**Crystals of space group P4/mmm: c-axis product of resistivity and mean free path and Drude plasma energy**

Listed here are 11 crystals of space group P4/mmm, each with its c-axis product of resistivity and mean free path and Drude plasma energy as calculated in the unnamed plane-wave code at the PBEsol level.

```
crystal,c-axis product of resistivity and mean free path (×10⁻¹⁶ Ω m²),Drude plasma energy (eV)
TaAlPt2,10.645,5.8
NbAl2Ru3,12.085,4.9
TiGa3,11.205,5.3
AlRu3W2,12.681,6.4
NbAl3Ni2,12.030,4.9
Cu2AgIr,7.782,6.2
Ta3GaRu2,24.951,4.2
Al2CuAg,7.246,8.4
Lu2Y2O,12.863,3.5
ZnNi,6.315,6.4
TiTa2Mo3,6.071,7.6
```

Of all the crystals in the table, Ta3GaRu2 has the largest c-axis product of resistivity and mean free path at 24.951 ×10⁻¹⁶ Ω m², while TiTa2Mo3 has the smallest at 6.071 ×10⁻¹⁶ Ω m². The Drude plasma energy and the c-axis product of resistivity and mean free path broadly move in opposite directions here, with a higher Drude plasma energy typically paired with a smaller c-axis product of resistivity and mean free path. AlRu3W2 and TiGa3 break the pattern: AlRu3W2 has the higher Drude plasma energy of the two (6.4 eV versus 5.3 eV), and still its c-axis product of resistivity and mean free path (12.681 ×10⁻¹⁶ Ω m²) is larger than that of TiGa3 (11.205 ×10⁻¹⁶ Ω m²). For the 3 crystals that contain ruthenium, the c-axis product of resistivity and mean free path averages 16.572 ×10⁻¹⁶ Ω m², whereas the other crystals come to 9.270 ×10⁻¹⁶ Ω m² on average.